For 14 crystals that contain sulfur, the band gaps were calculated in GPAW 26.7.0 at the PBE+D3 level and are listed in the table. The crystal structures were relaxed beforehand with PBE+D3(BJ). Only the mean atomic mass is not a calculated value. It is derived from the formula.

\begin{tabular}{lrrr}
\hline
crystal & structure & mean atomic mass (u) & band gap (eV) \\
\hline
Bi2Sb2TeSe3S2 & Pm & 109.01 & 0.252 \\
BiSbTeS2 & R3m & 104.49 & 0.890 \\
Sb2TeSeS & R3m & 96.43 & 0.420 \\
Ga6In6Te2Se9S & P31m & 87.72 & 0.372 \\
GaInSeS & R3m & 73.89 & 0.573 \\
Ga8Te2Se3S3 & P3m1 & 71.63 & 0.187 \\
Sn2SeS3 & Cm & 68.76 & 0.971 \\
Sb2S3 & R-3m & 67.94 & 0.260 \\
Sb2S3 & Pnma & 67.94 & 1.230 \\
Ga2SeS & P-3m1 & 62.62 & 1.192 \\
Al4Te2SeS & P3m1 & 59.27 & 0.903 \\
Al4TeSe2S & P3m1 & 53.19 & 0.662 \\
GaS & P6\_3/mmc & 50.89 & 1.536 \\
GaS & R3m & 50.89 & 1.522 \\
\hline
\end{tabular}

The band gap is largest for GaS (P6_3/mmc) and smallest for Ga8Te2Se3S3, with values of 1.536 eV and 0.187 eV. The band gap mostly runs against the mean atomic mass. A crystal whose mean atomic mass is higher usually has a smaller band gap. Compare BiSbTeS2 and Sb2S3 (R-3m): the mean atomic mass of BiSbTeS2 is higher (104.49 u against 67.94 u), while its band gap of 0.890 eV is larger than the 0.260 eV of Sb2S3 (R-3m). The mean atomic mass hardly separates Sn2SeS3 (68.76 u) from Sb2S3 (R-3m) (67.94 u). The band gap does, at 0.971 eV against 0.260 eV. Among the 7 crystals that contain tellurium, the band gap averages 0.527 eV. The other crystals average 1.041 eV.